This table covers 13 crystals that contain tin. For each crystal it gives the shear modulus, Debye temperature, longitudinal speed of sound and Poisson's ratio. The values come from calculations with r2SCAN+D3(BJ)-ATM, run in the unnamed plane-wave code.

| crystal | shear modulus (GPa) | elastic Debye temperature (K) | longitudinal speed of sound (km/s) | Poisson's ratio |
|---|---|---|---|---|
| SnSiO4 (F-43m) | 24.1 | 363.1 | 7.538 | 0.4041 |
| Zn2SnO4 (spinel) | 53.8 | 428.1 | 6.193 | 0.3624 |
| MgZn3Sn2O8 (R-3m) | 58.0 | 458.6 | 6.403 | 0.3493 |
| MgZnSnO4 (Imma) | 62.6 | 492.5 | 6.647 | 0.3352 |
| SiSn (rock salt) | 28.4 | 269.8 | 4.526 | 0.3344 |
| SiSn (NiAs type) | 28.1 | 268.7 | 4.441 | 0.3244 |
| Mg3ZnSn2O8 (R-3m) | 67.6 | 530.7 | 6.928 | 0.3198 |
| Mg2SnO4 (spinel) | 73.0 | 573.7 | 7.255 | 0.3033 |
| SnO2 (rutile) | 98.6 | 547.1 | 7.027 | 0.2979 |
| Si3SnO8 (Immm) | 163.4 | 897.5 | 9.761 | 0.2539 |
| SiSn (Pmm2) | 37.2 | 316.0 | 4.957 | 0.2506 |
| SiSn (wurtzite) | 42.4 | 336.7 | 5.176 | 0.2315 |
| Ge3Sn3N8 (R-3m) | 143.1 | 656.1 | 7.541 | 0.2262 |

No crystal in the table has a Debye temperature above that of Si3SnO8, which is 897.5 K. None has a Debye temperature below that of SiSn (NiAs type), which is 268.7 K. As a rule, a higher Debye temperature goes with a higher shear modulus in this table. Compare SnSiO4 with SiSn (rock salt). The Debye temperature is higher for SnSiO4 (363.1 K against 269.8 K). The shear modulus is lower for SnSiO4 (24.1 GPa against 28.4 GPa). This runs against the tendency. Calculations of this kind do not show whether these crystals can be made. Some of them exist only on paper.